Below are the gap between filled and empty levels and maximum atomic spin moment of 9 boron-doped crystals, all calculated with r2SCAN using the unnamed code.

```json
[
  {"crystal": "In2Si2O7", "crystal structure": "C2/m", "defect": "B-doped, cell of 44 atoms", "gap between filled and empty levels (eV)": 0.821, "max. spin moment of an atom (μB)": 0.557},
  {"crystal": "Y2Si2O7", "crystal structure": "C2/m", "defect": "B-doped, cell of 33 atoms", "gap between filled and empty levels (eV)": 0.742, "max. spin moment of an atom (μB)": 0.556},
  {"crystal": "ZnMoO4", "crystal structure": "–", "defect": "B-doped, sheet, cell of 36 atoms", "gap between filled and empty levels (eV)": 0.377, "max. spin moment of an atom (μB)": 0.438},
  {"crystal": "Si3GeO8", "crystal structure": "C2", "defect": "B-doped, cell of 48 atoms", "gap between filled and empty levels (eV)": 0.321, "max. spin moment of an atom (μB)": 0.268},
  {"crystal": "Th2SiGeO8", "crystal structure": "I-4m2", "defect": "B-doped, cell of 48 atoms", "gap between filled and empty levels (eV)": 0.320, "max. spin moment of an atom (μB)": 0.172},
  {"crystal": "ZrHfSi2O8", "crystal structure": "I-4m2", "defect": "B-doped, cell of 48 atoms", "gap between filled and empty levels (eV)": 0.296, "max. spin moment of an atom (μB)": 0.164},
  {"crystal": "ZrSiO4", "crystal structure": "I4_1/amd", "defect": "B-doped, cell of 48 atoms", "gap between filled and empty levels (eV)": 0.295, "max. spin moment of an atom (μB)": 0.181},
  {"crystal": "GeS2", "crystal structure": "Fdd2", "defect": "B-doped, cell of 36 atoms", "gap between filled and empty levels (eV)": 0.205, "max. spin moment of an atom (μB)": 0.180},
  {"crystal": "MgSiN2", "crystal structure": "Pna2_1", "defect": "B-doped, cell of 32 atoms", "gap between filled and empty levels (eV)": 0.000, "max. spin moment of an atom (μB)": 0.262}
]
```

Crystals with a larger gap between filled and empty levels mostly have a larger maximum atomic spin moment as well. B-doped Th2SiGeO8 does not follow this: its gap between filled and empty levels is larger than that of B-doped MgSiN2 (0.320 eV against 0.000 eV), yet its maximum atomic spin moment is smaller (0.172 μB against 0.262 μB). Another exception concerns B-doped ZrHfSi2O8 and B-doped GeS2: B-doped ZrHfSi2O8 has the larger gap between filled and empty levels (0.296 eV against 0.205 eV), yet its maximum atomic spin moment of 0.164 μB is smaller than the 0.180 μB of B-doped GeS2.